# Calculated densities of states near the Fermi level for crystals of three elements

For 11 crystals of three elements, we calculated the densities of states near the Fermi level with LDA, using Quantum ESPRESSO 7.5. The results are given below. Prior to these calculations, the structures were relaxed with PBE. The mean atomic mass follows from the formula alone and does not depend on the calculations.

```
crystal           mean atomic mass (u)  DOS within 0.2 eV of the Fermi level (states/eV per atom)
Ta2NbC3 (I4/mmm)                  81.8                                                       0.29
Cr2CN (P-6m2)                     32.5                                                       0.49
GePb3C2 (P3m1)                   119.7                                                       0.25
Zn3Ni3Sn2 (Pmm2)                  76.2                                                       0.45
Ni3Si4Ge (R3)                     45.1                                                       0.40
FeMoB2 (I4_1md)                   43.4                                                       0.54
InCuAu (Cmcm)                    125.1                                                       0.28
ZrNb3Si4 (Pm)                     60.3                                                       0.57
MnMoB2 (I4_1md)                   43.1                                                       0.53
TaReB (Fmmm)                     126.0                                                       0.61
Hg2SeS (R-3m)                    128.1                                                       0.53
```

No systematic trend connects the mean atomic mass with the density of states near the Fermi level in the table.